## Calculated formation energy, Debye temperature, longitudinal speed of sound and bulk modulus for crystals of space group Pm

Calculated formation energy, Debye temperature, longitudinal speed of sound and bulk modulus are given for 9 crystals of space group Pm. The calculations were done with MACE-MPA-0 in MACE.

| crystal | formation energy (eV/atom) | elastic Debye temperature (K) | longitudinal speed of sound (km/s) | bulk modulus (GPa) |
|---|---|---|---|---|
| Mg6ScAl2GaO12 | −2.73 | 490.37 | 7.612 | 143.40 |
| Zr3TaSi4 | −0.82 | 500.46 | 6.598 | 161.04 |
| TiMoCN | −0.78 | 636.05 | 7.519 | 240.50 |
| Pd2PtIrSi2Ge2 | −0.52 | 311.24 | 4.627 | 150.93 |
| Ti4Ni2PdPtSi4 | −0.88 | 472.83 | 6.274 | 166.82 |
| ReMo3Sb2S4 | −0.45 | 323.86 | 4.466 | 79.65 |
| Al2AgAu | −0.22 | 242.01 | 3.903 | 90.08 |
| Mg5ZnTeSe3S2 | −1.12 | 261.11 | 4.685 | 47.44 |
| Hf3Nb2Cr3N8 | −1.06 | 461.45 | 5.900 | 224.91 |

Of all entries, the formation energy of Al2AgAu is highest (−0.22 eV/atom). That of Mg6ScAl2GaO12 is lowest (−2.73 eV/atom). In most cases, a higher formation energy goes with a lower longitudinal speed of sound. Exceptions may occur. One exception is TiMoCN compared with Mg5ZnTeSe3S2: TiMoCN has the higher formation energy of the two (−0.78 eV/atom against −1.12 eV/atom), yet its longitudinal speed of sound is higher (7.519 km/s against 4.685 km/s).